This data set lists the formation energy, elastic constant C11 and maximum zone-centre phonon frequency without LO shift of 13 crystals that contain cadmium, all calculated with PET-OMat-S in UPET. Not every crystal here is known to be makeable, since calculations of this kind do not settle that question, and some exist only on paper.

```
crystal       structure  formation energy (eV/atom)  C11 (GPa)  max. phonon at Γ, no LO shift (cm⁻¹)
Cd7Pb            P4/mmm                      0.0241      46.10                                   101
CdW6SnSe6           P-6                     -0.1485      42.54                                   231
LiCdBi           P4/nmm                     -0.2142      53.28                                   279
Cd3Ag2Au3Pd4      P-3m1                     -0.2290     173.93                                   156
Cd2Hg6Se3S5        P3m1                     -0.2595      68.90                                   259
MnCdTeSe           P3m1                     -0.2797      69.92                                   160
In4CdP4Se           R3m                     -0.2974      97.72                                   312
Zn2CdHgTe4        P-42m                     -0.3818      51.25                                   161
BeCd4Te4Se          R3m                     -0.4199      58.80                                   453
Cd5Hg2S7            R3m                     -0.4962      81.76                                   280
CdPbSe2          P6_3mc                     -0.5128      42.44                                   202
MgZn3CdTe5          R3m                     -0.5369      61.17                                   268
CdSe           wurtzite                     -0.6249      67.70                                   174
```

The elastic constant C11 is highest for Cd3Ag2Au3Pd4, with 173.93 GPa, and lowest for CdPbSe2, with 42.44 GPa. In this table, the elastic constant C11 and the maximum zone-centre phonon frequency without LO shift show no clear relation to each other.